Calculated distance to the site's neighbours and density of states near the Fermi level of point defects in crystals that contain selenium

The table below lists the distance to the site's neighbours and density of states near the Fermi level of 9 point defects in crystals that contain selenium. All values were calculated with rev-vdW-DF2 in Quantum ESPRESSO.

| crystal | crystal structure | defect | mean distance to neighbours (Å) | DOS within 0.4 eV of the Fermi level (states/eV per atom) |
|---|---|---|---|---|
| HfPtSe4 | P-3m1 | 6.25% Sb | 2.6471 | 0.31 |
| HfTeSe | P-6m2 | 25% Sb, −0.5% biaxial strain in the (0001) plane | 2.8411 | 0.56 |
| PtSe2 | CdI2 type | Al-doped, cell of 27 atoms | 2.5368 | 0.25 |
| NbMoSe4 | P-6m2 | W-doped, cell of 24 atoms | 2.5524 | 0.40 |
| TaTeSe | P-6m2 | Bi-doped, cell of 24 atoms | 3.0678 | 0.66 |
| ZrTeSe | P-6m2 | 25% Sb | 3.0736 | 0.59 |
| Pt3Se5S | Cm | As-doped, cell of 27 atoms | 2.5356 | 0.26 |
| ZrSe3 | P2_1/m | 25% La | 3.0187 | 0.37 |
| Ti3MoTe4Se4 | P3m1 | 6.25% Bi | 3.0327 | 0.56 |

- The highest density of states near the Fermi level belongs to Bi-doped TaTeSe (0.66 states/eV per atom), and the lowest to Al-doped PtSe2 (0.25 states/eV per atom).
- As a general tendency, the distance to the site's neighbours is larger where the density of states near the Fermi level is higher.
- The trend is not followed by HfTeSe with 25% Sb and ZrSe3 with 25% La. The density of states near the Fermi level of HfTeSe with 25% Sb is higher (0.56 states/eV per atom, against 0.37 states/eV per atom for ZrSe3 with 25% La), while the distance to the site's neighbours of HfTeSe with 25% Sb, at 2.8411 Å, is smaller than the 3.0187 Å of ZrSe3 with 25% La.
- On average, the density of states near the Fermi level is 0.59 states/eV per atom for the 4 crystals that contain tellurium and 0.32 states/eV per atom for the remaining ones.